## The Young's modulus and longitudinal speed of sound of crystals that contain lead compared

In the table that follows, each of 17 crystals that contain lead is listed with its Young's modulus and longitudinal speed of sound, as calculated in CP2K 2026.2 with rev-vdW-DF2. Calculations of this kind do not show whether all of these crystals can actually be made, and some of them exist only on paper.

| crystal | structure | Young's modulus (GPa) | longitudinal speed of sound (km/s) |
|---|---|---|---|
| Pb2TeS | P4/mmm | 65.07 | 3.25 |
| Ag2PbPI | P3m1 | 40.39 | 2.90 |
| Pb4Te3S | Pm-3m | 62.46 | 3.15 |
| PbTe | rock salt | 61.46 | 3.07 |
| LaSn2Pb | P4/mmm | 55.92 | 3.11 |
| K2Pb2SbP | P3m1 | 30.99 | 2.73 |
| PbS | NiAs type | 64.17 | 3.44 |
| LaSnPb2 | P4/mmm | 51.88 | 2.86 |
| Pb2TeSe | P4/mmm | 62.42 | 3.12 |
| Si3Ge5Pb2 | I-4m2 | 77.31 | 4.13 |
| Sn2Pb2TeSe2S | P4/mmm | 66.68 | 3.50 |
| PtPb | NiAs type | 85.32 | 3.08 |
| CdPbS2 | C2/m | 71.22 | 3.82 |
| PdPb | NiAs type | 62.26 | 3.12 |
| Pb4TeS3 | Pm-3m | 68.86 | 3.40 |
| LaPb3 | Cu3Au type | 48.79 | 2.66 |
| IrPb | NiAs type | 104.87 | 3.37 |

The Young's modulus is highest for IrPb, at 104.87 GPa, and lowest for K2Pb2SbP, at 30.99 GPa. If we order the crystals by longitudinal speed of sound, the Young's modulus mostly increases along the list, so a higher longitudinal speed of sound tends to come with a higher Young's modulus. One exception is PbS compared with PtPb. Its longitudinal speed of sound of 3.44 km/s exceeds the 3.08 km/s of PtPb, while its Young's modulus of 64.17 GPa is lower than the 85.32 GPa of PtPb. A similar longitudinal speed of sound does not guarantee a similar Young's modulus. For Pb4TeS3 and IrPb the longitudinal speed of sound is 3.40 km/s and 3.37 km/s, but the Young's modulus is 68.86 GPa and 104.87 GPa.